**Computed formation energy, density of states near the Fermi level, volume per atom and density for crystals of space group Imm2**

The following table holds formation energy, density of states near the Fermi level, volume per atom and density of 10 crystals of space group Imm2, as computed with AM05 in SIESTA 5.4.2.

```
crystal     formation energy (eV/atom)  DOS within 0.2 eV of the Fermi level (states/eV per atom)  volume per atom (Å³)  density (g/cm³)
TiVWN3                           −1.17                                                        0.6                 9.311              9.7
TiMo3N2                          −0.83                                                        0.4                11.678              8.6
BaRu2PbO6                        −1.44                                                        0.6                12.533              8.5
Au2GeSe3                          0.08                                                        0.4                25.529              7.6
TiCr3N2                          −0.80                                                        0.6                 9.722              6.6
AlIn2SbN2                        −0.06                                                        0.2                19.139              5.9
SrSn2PbSe6                       −0.62                                                        0.3                28.880              5.8
Cu2GeSe3                         −0.13                                                        0.2                22.133              5.5
SrCaSn2Se6                       −0.91                                                        0.2                28.393              4.9
Si3Sn2C                           0.46                                                        0.1                20.457              4.5
```

For the volume per atom, SrSn2PbSe6 leads the table with 28.880 Å³, and TiVWN3 comes last with 9.311 Å³. The table shows the volume per atom mostly running against the density: higher density, smaller volume per atom. Compare SrSn2PbSe6 with Si3Sn2C: the density of SrSn2PbSe6 is higher (5.8 g/cm³ against 4.5 g/cm³), and still its volume per atom is larger, at 28.880 Å³ against 20.457 Å³. Although the atoms of SrSn2PbSe6 take up more room than those of Si3Sn2C, SrSn2PbSe6 has the higher density. The reason is the mean atomic mass: 100.61 u for SrSn2PbSe6 against 55.61 u for Si3Sn2C. Density is that mass divided by the volume per atom. Likewise, the comparison of BaRu2PbO6 with TiCr3N2 runs against the tendency. BaRu2PbO6 has the higher density, 8.5 g/cm³ compared with 6.6 g/cm³, but its volume per atom of 12.533 Å³ is larger than the 9.722 Å³ we compute for TiCr3N2. BaRu2PbO6 is the denser of the two although it has the larger volume per atom. Its atoms are heavier on average, 64.27 u against 38.64 u for TiCr3N2, and since density is the mean atomic mass over the volume per atom, that accounts for it. Averaged over the 4 crystals that contain selenium, the volume per atom is 26.234 Å³, against 13.807 Å³ for the rest. AlIn2SbN2 matches SrSn2PbSe6 closely in density (5.9 g/cm³ against 5.8 g/cm³) but not in volume per atom, where it has 19.139 Å³ against 28.880 Å³.